**Calculated formation energies of crystals that contain scandium**

Calculations with PBE in GPAW yield the formation energies of the 9 crystals that contain scandium in the table. The column of mean atomic mass is derived from the formula rather than calculated.

```
crystal                     mean atomic mass (u)  formation energy (eV/atom)
ScTaPb2Se6 (Fm-3m)                         111.4                       -0.58
ScGaAu (P6_3mc)                            103.9                       -0.74
ScCdSi (P-6m2)                              61.8                       -0.27
CsScCl3 (cubic perovskite)                  56.8                       -1.96
ScIn3O6 (R32)                               48.5                       -2.02
KScSn2O6 (Amm2)                             41.7                       -1.93
ScGa3C3 (P6_3/mmc)                          41.5                        0.10
YSc2N3 (C2/m)                               36.8                       -1.79
Sc4AlInN6 (Pmmn)                            33.8                       -1.32
```

No evident pattern links the formation energy to the mean atomic mass among these crystals. In the table, the highest formation energy belongs to ScGa3C3 (0.10 eV/atom) and the lowest formation energy to ScIn3O6 (-2.02 eV/atom). Some of these crystals exist only on paper, and calculations of this kind cannot show whether all of them can be made.